**Values of minimum direct gaps calculated for crystals of space group Cm**

Calculations with LDA, carried out in CP2K, provided the minimum direct gaps of the 10 crystals of space group Cm given in the table. Prior to these calculations, all structures had been relaxed with PBEsol. The mean atomic mass is not a calculated quantity. It follows directly from the chemical formula.

\begin{tabular}{lrr}
\hline
crystal & minimum direct gap (eV) & mean atomic mass (u) \\
\hline
Al7BN8 & 4.2 & 19.5 \\
Al7GaN8 & 3.9 & 23.2 \\
Y2VGaO7 & 3.0 & 37.3 \\
Al2Ga3InN6 & 1.8 & 38.5 \\
CdH2O2 & 1.5 & 29.3 \\
AlGa5As3P3 & 0.9 & 57.8 \\
ZnHgPb2S4 & 0.8 & 101.1 \\
YSc3AlN5 & 0.8 & 32.1 \\
MgZnCdO3 & 0.7 & 41.7 \\
Sn4Se3S5 & 0.4 & 72.7 \\
\hline
\end{tabular}

Where the minimum direct gap is larger, the mean atomic mass is mostly lower. Counter to this tendency, the mean atomic mass of Y2VGaO7 (37.3 u) is higher than that of CdH2O2 (29.3 u), even though the minimum direct gap of Y2VGaO7 is larger (3.0 eV vs 1.5 eV).